**The density and volume per atom of crystals that contain lanthanum**

The following data cover 17 crystals that contain lanthanum. Their density and volume per atom were calculated with PBEsol, using Quantum ESPRESSO 7.5. Mean atomic masses are taken from the formulae and do not come from the calculations.

| crystal | density (g/cm³) | mean atomic mass (u) | volume per atom (Å³) |
|---|---|---|---|
| LaIr3 (R-3m) | 16.37 | 179 | 18.14 |
| LaCuPb (P6_3/mmc) | 9.16 | 137 | 24.76 |
| LaI (NiAs type) | 7.05 | 133 | 31.30 |
| La5Sn3I (P6_3/mcm) | 6.95 | 131 | 31.26 |
| La3Mg (Cu3Au type) | 5.75 | 110 | 31.83 |
| La2Sc2SiSn (I4mm) | 5.42 | 86 | 26.29 |
| La2AuO4 (I4/mmm) | 8.47 | 77 | 15.08 |
| LaH (NiAs type) | 6.77 | 70 | 17.15 |
| La2ScS3 (Immm) | 5.26 | 70 | 22.03 |
| Ca3La (Cu3Au type) | 2.73 | 65 | 39.38 |
| LaCu2Si2 (I4/mmm) | 6.46 | 64 | 16.56 |
| LaAgO3 (cubic perovskite) | 7.41 | 59 | 13.21 |
| La2TaNbO8 (C2) | 6.97 | 57 | 13.50 |
| LaMnO3 (cubic perovskite) | 7.06 | 48 | 11.37 |
| KLaRu2O6 (Amm2) | 6.59 | 48 | 12.01 |
| LaYSc2O6 (Fm-3m) | 5.38 | 41 | 12.76 |
| LaPO4 (I4_1/amd) | 4.77 | 39 | 13.56 |

On the whole, a higher mean atomic mass goes with a larger volume per atom. Compare LaIr3 with Ca3La: the mean atomic mass is 179 u for LaIr3 and 65 u for Ca3La, so higher for LaIr3, whereas the volume per atom of LaIr3, 18.14 Å³, is smaller than that of Ca3La, 39.38 Å³.